**A table of single layers that contain tellurium with their ionisation energy, electron affinity and band gap**

Let us work through a set of 8 single layers that contain tellurium. Their ionisation energy, electron affinity and band gap were calculated with GPAW at the HSE06@PBE level and are listed below. Keep in mind that the geometries come from an earlier relaxation with rev-vdW-DF2.

| crystal | ionisation energy (eV) | electron affinity (eV) | band gap (eV) |
|---|---|---|---|
| GeTe | 4.887 | 4.402 | 0.486 |
| GeSnSb4Te8 | 4.857 | 3.984 | 0.874 |
| GaTe | 5.641 | 3.569 | 2.073 |
| Ge2TeSe | 4.361 | 3.462 | 0.899 |
| Ge4TeSe3 | 4.567 | 3.252 | 1.316 |
| WMoTe2Se2 | 5.015 | 3.206 | 1.809 |
| SnSb2Te4 | 4.909 | 4.077 | 0.832 |
| Sb4Te3Se3 | 5.345 | 4.340 | 1.006 |

The largest band gap in the table belongs to GaTe (2.073 eV). The smallest belongs to GeTe (0.486 eV). As a rule, a larger electron affinity tends to come with a smaller band gap in this table, though not in every case. An exception appears with GaTe and Ge4TeSe3. Although GaTe has the larger electron affinity (3.569 eV against 3.252 eV), its band gap of 2.073 eV is larger than the 1.316 eV of Ge4TeSe3.